A table of volumes per atom for crystals that contain oxygen

Collected here are the volumes per atom of 11 crystals that contain oxygen, as obtained from MACE-MPA-0 calculations in MACE. Derived from the formula alone, the mean atomic mass is not a calculated result.

| crystal | structure | mean atomic mass (u) | volume per atom (Å³) |
|---|---|---|---|
| Er2BiO2 | I4/mmm | 115 | 20.45 |
| BaCeO3 | Pnma | 65 | 17.50 |
| SrO2 | I4/mmm | 40 | 14.76 |
| Sr3Zr2HfO9 | P4/mmm | 51 | 14.59 |
| Sm2CuO4 | I4/mmm | 61 | 13.36 |
| YScSi2O7 | C2/m | 27 | 12.56 |
| LuScGa2O6 | Cm | 46 | 12.19 |
| Al4Ga4SiGe3O20 | P1 | 30 | 12.11 |
| YScTi2O6 | P2_1/c | 33 | 12.03 |
| Mn2AlAgO6 | P4/mmm | 34 | 10.57 |
| VO2 | P4_2/mnm | 28 | 10.34 |

Of all the entries, Er2BiO2 reaches the largest volume per atom and VO2 the smallest volume per atom, at 20.45 Å³ and 10.34 Å³ respectively. A tendency can be seen for the mean atomic mass to be higher in crystals whose volume per atom is larger. YScSi2O7 and Mn2AlAgO6 run against this tendency: the volume per atom of YScSi2O7 is larger (12.56 Å³ against 10.57 Å³), yet its mean atomic mass is lower (27 u against 34 u).

These calculations leave open whether each crystal can be made. Several may exist only on paper.